The table lists mean nearest-neighbour distance and band gap for 9 films that contain oxygen, calculated with PBE+D4 in CP2K.

```
crystal,crystal structure,film,mean nearest-neighbour distance (Å),band gap (eV)
ZnO(10-10),–,"8 Å, O at the surface",1.9186,1.001
Al2O3(0001),R-3c,4.3 Å,1.7418,3.574
Zn3SeO2(10-10),–,"8 Å, Se at the surface",2.0395,0.000
Zn3SO2(10-10),–,"8 Å, S at the surface",2.0153,0.000
Bi2SeO2(101),I4/mmm,7.5 Å,2.3440,1.720
SiO2(001),rutile,5.4 Å,1.6802,4.484
Bi2TeO2(101),I4/mmm,7.7 Å,2.3954,0.940
CaSO4(110),F-43m,12.0 Å,1.6253,4.624
Zn3TeO2(10-10),–,"8 Å, Te at the surface",2.0807,0.000
```

The mean band gap is 0.250 eV among the 4 crystals that contain zinc and 3.068 eV among the rest. Where the mean nearest-neighbour distance is larger, the band gap is usually smaller. The tendency does not hold for Bi2SeO2(101) compared with Zn3SO2(10-10). With mean nearest-neighbour distance values of 2.3440 Å and 2.0153 Å, their band gaps are 1.720 eV and 0.000 eV, so the band gap of Bi2SeO2(101) is larger.